## Change in volume per atom, distance to the site's neighbours and maximum gap near the Fermi level, computed for point defects in crystals that contain aluminium

The table lists change in volume per atom, distance to the site's neighbours and maximum gap near the Fermi level for 14 point defects in crystals that contain aluminium. All values were calculated at the PBEsol level with VASP.

| crystal | crystal structure | defect | change in volume (%) | mean distance to neighbours (Å) | max. gap near the Fermi level (eV) |
|---|---|---|---|---|---|
| ScAl7N8 | Cm | 14.3% Hg | 6.41 | 2.23 | 1.999 |
| GaAlN2 | P-4m2 | 25% O | 2.40 | 1.94 | 1.565 |
| AlN | wurtzite | Sn-doped, cell of 48 atoms | 2.31 | 2.15 | 3.080 |
| Al3In5AsP7 | Cm | 10% Pb | 1.18 | 2.70 | 0.347 |
| Al3GaIn2Sb6 | Cm | 5.56% Te | 1.03 | 2.85 | 0.320 |
| Al7InP4N4 | Cm | 7.14% Ge | 0.59 | 1.96 | 0.366 |
| CaLaAlO4 | I4mm | Ge-doped, cell of 35 atoms | 0.53 | 1.86 | 2.959 |
| YAl2InN4 | P3m1 | 6.25% O, +3% biaxial strain in the (0001) plane | 0.49 | 2.22 | 1.005 |
| AlGa7As5P3 | Pm | 7.14% Si | 0.28 | 2.40 | 0.728 |
| Al2O3 | C2/m | 25% Si | −0.30 | 1.75 | 2.142 |
| Al2GaAs3 | Imm2 | 25% Si | −0.68 | 2.41 | 0.840 |
| AlIn2Sb3 | Cm | 12.5% Ti | −1.09 | 2.71 | 0.207 |
| Al5In3Sb8 | Pm | As-doped, cell of 32 atoms | −1.43 | 2.57 | 0.221 |
| Al6As5P | P3m1 | Be-doped, cell of 36 atoms | −1.57 | 2.27 | 1.082 |

The data show a general tendency for distance to the site's neighbours to fall as maximum gap near the Fermi level rises. The tendency does not hold for Be-doped Al6As5P compared with Al7InP4N4 with 7.14% Ge. Although Be-doped Al6As5P has the larger maximum gap near the Fermi level (1.082 eV, against 0.366 eV for Al7InP4N4 with 7.14% Ge), its distance to the site's neighbours of 2.27 Å is larger than the 1.96 Å of Al7InP4N4 with 7.14% Ge.